Computed substitution energy, distance to the site's neighbours, gap between filled and empty levels and change in volume per atom of point defects in crystals that contain silicon

The table lists the substitution energy, distance to the site's neighbours, gap between filled and empty levels and change in volume per atom of 10 point defects in crystals that contain silicon, calculated with HSE06 in the unnamed plane-wave code.

```
crystal,crystal structure,defect,substitution energy (eV),mean distance to neighbours (Å),gap between filled and empty levels (eV),change in volume (%)
SiO2,P4_12_12,"Pt-doped, cell of 24 atoms",10.231,1.89,1.677,1.53
SiC,P3m1,"Te-doped, cell of 40 atoms",7.783,2.11,0.000,2.63
Si3N4,P6_3/m,"Rh-doped, cell of 42 atoms",7.263,1.94,1.712,1.21
Ni2SiO4,spinel,"Pt-doped, cell of 28 atoms",4.986,2.22,2.333,3.71
MgSiO3,C2/c,"B-doped, cell of 40 atoms",3.960,1.49,2.446,-2.18
MgSiN2,Pna2_1,"Na-doped, cell of 32 atoms",3.866,2.30,1.084,1.69
Hg2SiGeP4,I-4,"C-doped, cell of 40 atoms",3.067,2.08,0.000,-2.38
WSi2,P6_222,"As-doped, cell of 27 atoms",2.069,2.65,0.000,1.16
SrSiO3,cubic perovskite,"Ba-doped, cell of 40 atoms",1.446,2.63,4.648,1.36
Cu2HgSiTe4,I-42m,"Zn-doped, cell of 40 atoms",-0.565,2.70,0.964,-0.92
```

Crystals with a higher substitution energy tend to have a smaller distance to the site's neighbours, though not without exception. One exception is Te-doped SiC compared with B-doped MgSiO3. Its substitution energy of 7.783 eV exceeds the 3.960 eV of B-doped MgSiO3, while its distance to the site's neighbours of 2.11 Å is larger than the 1.49 Å of B-doped MgSiO3. The tendency also fails for Pt-doped Ni2SiO4 relative to C-doped Hg2SiGeP4. The substitution energy of Pt-doped Ni2SiO4 is higher (4.986 eV compared with 3.067 eV), whereas its distance to the site's neighbours is larger, with 2.22 Å compared with 2.08 Å. Across the table, Zn-doped Cu2HgSiTe4 is at the top end of the distance to the site's neighbours range with 2.70 Å, and B-doped MgSiO3 is at the bottom end with 1.49 Å. Only neutral defects are considered, and atoms are exchanged with the pure elements in the energies given.